# Calculated distance to the site's neighbours and change in volume per atom of point defects in crystals that contain niobium

For this exercise we took 11 point defects in crystals that contain niobium and calculated their distance to the site's neighbours and change in volume per atom with MACE-MPA-0, using MACE 0.3.16. The results are in the table.

```
crystal,crystal structure,defect,mean distance to neighbours (Å),change in volume (%)
NaLiTaNbO6,R3,"Co-doped, cell of 40 atoms",2.20,0.2
NbCoCu,Imma,25% Mn,2.84,-0.6
NbMo2,CdI2 type,"16.7% Sn, +2.4% biaxial strain in the (0001) plane",2.85,0.7
TiNbSi4,F222,4.17% Zn,2.86,0.4
TaNbW2,P2/m,25% Zr,2.85,1.3
TaNbCN,P3m1,"11.1% O, −0.5% biaxial strain in the (0001) plane",2.29,0.3
TaNbP2,Cm,16.7% Ge,2.60,2.4
NbPbS2,P6_3/mmc,25% Se,2.61,3.6
Nb4CoSi,P4/mcc,"Al-doped, cell of 24 atoms",2.69,0.8
NbAlFe2,Heusler,"Ta-doped, cell of 32 atoms",2.57,0.0
Nb2CrCo3,P6_3/mmc,16.7% Zn,2.45,0.7
```

- We looked for a trend between the distance to the site's neighbours and the change in volume per atom and did not find one in this table.
- Averaged over the 4 crystals that contain tantalum, the distance to the site's neighbours was 2.49 Å. Averaged over the others, it was 2.70 Å.
- Looking down the distance to the site's neighbours column, we found the largest value for TiNbSi4 with 4.17% Zn (2.86 Å) and the smallest for Co-doped NaLiTaNbO6 (2.20 Å).